Calculated substitution energy and density of states near the Fermi level for point defects in crystals that contain niobium

For 10 point defects in crystals that contain niobium we have calculated the substitution energy and density of states near the Fermi level with PBE, using Quantum ESPRESSO 7.5, and the results are collected in the following table.

```json
[
  {"crystal": "TiNbC2", "crystal structure": "R-3m", "defect": "N-doped, cell of 28 atoms", "substitution energy (eV)": -1.3, "DOS within 0.4 eV of the Fermi level (states/eV per atom)": 0.33},
  {"crystal": "NbC", "crystal structure": "I4/mmm", "defect": "N-doped, +1.6% biaxial strain in the (001) plane, cell of 32 atoms", "substitution energy (eV)": -1.0, "DOS within 0.4 eV of the Fermi level (states/eV per atom)": 0.38},
  {"crystal": "TaNbN", "crystal structure": "P31m", "defect": "O-doped, cell of 27 atoms", "substitution energy (eV)": -0.4, "DOS within 0.4 eV of the Fermi level (states/eV per atom)": 0.44},
  {"crystal": "Ta5NbN3", "crystal structure": "Cm", "defect": "O-doped, cell of 27 atoms", "substitution energy (eV)": -0.2, "DOS within 0.4 eV of the Fermi level (states/eV per atom)": 0.42},
  {"crystal": "TaNbC", "crystal structure": "P2/m", "defect": "Hf-doped, cell of 24 atoms", "substitution energy (eV)": 0.0, "DOS within 0.4 eV of the Fermi level (states/eV per atom)": 0.41},
  {"crystal": "NbSiC2", "crystal structure": "R3m", "defect": "P-doped, cell of 28 atoms", "substitution energy (eV)": 0.3, "DOS within 0.4 eV of the Fermi level (states/eV per atom)": 0.41},
  {"crystal": "TaNb3C3", "crystal structure": "R3m", "defect": "W-doped, cell of 28 atoms", "substitution energy (eV)": 1.0, "DOS within 0.4 eV of the Fermi level (states/eV per atom)": 0.39},
  {"crystal": "NbN", "crystal structure": "NiAs type", "defect": "Mo-doped, cell of 36 atoms", "substitution energy (eV)": 1.7, "DOS within 0.4 eV of the Fermi level (states/eV per atom)": 0.20},
  {"crystal": "TaNbCN", "crystal structure": "P3m1", "defect": "Pb-doped, cell of 36 atoms", "substitution energy (eV)": 6.8, "DOS within 0.4 eV of the Fermi level (states/eV per atom)": 0.36},
  {"crystal": "Hf2TiNbN4", "crystal structure": "P2/m", "defect": "Bi-doped, cell of 32 atoms", "substitution energy (eV)": 8.0, "DOS within 0.4 eV of the Fermi level (states/eV per atom)": 0.39}
]
```

The density of states near the Fermi level ranges from 0.20 states/eV per atom for Mo-doped NbN up to 0.44 states/eV per atom for O-doped TaNbN. Setting the substitution energy beside the density of states near the Fermi level, we see no recognizable trend in the values of this table. If we separate out the 5 crystals that contain tantalum, their mean density of states near the Fermi level comes to 0.40 states/eV per atom, compared with 0.34 states/eV per atom for the others.

The energies listed are those of neutral defects, where atoms are exchanged with the pure elements.